For 9 crystals of space group I4/mmm I have computed the formation energy, density of states near the Fermi level and Fermi velocity with PBEsol, using VASP 6.6.1. The results are collected in the table below.

```
crystal  formation energy (eV/atom)  DOS within 0.2 eV of the Fermi level (states/eV per atom)  mean Fermi velocity (×10⁵ m/s)
HfPt2                         -1.04                                                        0.6                           4.094
TiGa3                         -0.44                                                        0.4                           5.500
Mn3Al                         -0.11                                                        1.0                           2.543
Nb2Mo                         -0.10                                                        0.8                           5.841
Co3Ni                          0.01                                                        1.0                           3.051
Fe2Pd                          0.05                                                        0.8                           3.476
CdCu2                          0.05                                                        0.3                          11.070
AgBi2                          0.10                                                        0.5                           9.253
Co2NiAg                        0.33                                                        1.3                           2.545
```

The density of states near the Fermi level ranges from 0.3 states/eV per atom for CdCu2 to 1.3 states/eV per atom for Co2NiAg. On the whole, crystals with a higher Fermi velocity have a lower density of states near the Fermi level, although there are exceptions. A counterexample: Nb2Mo (Fermi velocity 5.841 ×10⁵ m/s, density of states near the Fermi level 0.8 states/eV per atom) and HfPt2 (Fermi velocity 4.094 ×10⁵ m/s, density of states near the Fermi level 0.6 states/eV per atom). The Fermi velocity of Nb2Mo is higher, yet its density of states near the Fermi level is higher.